### Density of states near the Fermi level, change in volume per atom and distance to the site's neighbours for a set of point defects in crystals that contain titanium

All entries are calculated values: the density of states near the Fermi level, change in volume per atom and distance to the site's neighbours of 14 point defects in crystals that contain titanium, computed with PBEsol using VASP 6.6.1.

| crystal | crystal structure | defect | DOS within 0.4 eV of the Fermi level (states/eV per atom) | change in volume (%) | mean distance to neighbours (Å) |
|---|---|---|---|---|---|
| Ti3CrN4 | Pm-3m | 25% Cl | 0.549 | 16.43 | 2.2434 |
| HfTi3N4 | Pmmm | 25% P | 0.465 | 15.62 | 2.3771 |
| Ti2Ta2VC5 | R-3m | 25% Pb | 0.312 | 5.20 | 2.6029 |
| TiCrP | P-62m | Nb-doped, cell of 27 atoms | 0.648 | 2.45 | 2.6790 |
| TiRu5W4 | P4/mmm | 25% Ta | 0.879 | 1.23 | 2.8022 |
| TiCd | P4/nmm | 5.56% Pb | 0.677 | 1.15 | 3.0602 |
| Zr2Ti2C3N | R3m | 25% Nb | 0.248 | 1.08 | 2.2340 |
| Ti4CN3 | Pm-3m | 6.25% Nb | 0.370 | 0.82 | 2.1578 |
| TiTaRu2 | P4/mmm | Nb-doped, cell of 32 atoms | 0.931 | 0.63 | 2.6627 |
| HfTi5N6 | P2/m | 10% W | 0.389 | 0.53 | 2.1393 |
| TiTaNb2N4 | P3m1 | 25% C, +1.5% biaxial strain in the (0001) plane | 0.340 | -0.21 | 2.1413 |
| Ti3Al8Mo | Imm2 | 12.5% Ga | 0.554 | -0.59 | 2.7969 |
| TiNbAlC | P-3m1 | Mo-doped, cell of 32 atoms | 0.367 | -0.63 | 2.0990 |
| TiNbSi2Ge2 | C2 | 16.7% W | 0.329 | -0.64 | 2.7120 |

Among these crystals, Ti3CrN4 with 25% Cl has the largest change in volume per atom (16.43 %) and TiNbSi2Ge2 with 16.7% W the smallest change in volume per atom (-0.64 %). Within this set, the density of states near the Fermi level gives no useful indication of the change in volume per atom. A similar density of states near the Fermi level does not imply a similar change in volume per atom: Ti3CrN4 with 25% Cl and Ti3Al8Mo with 12.5% Ga agree closely in density of states near the Fermi level (0.549 states/eV per atom and 0.554 states/eV per atom), yet their changes in volume per atom are 16.43 % and -0.59 %.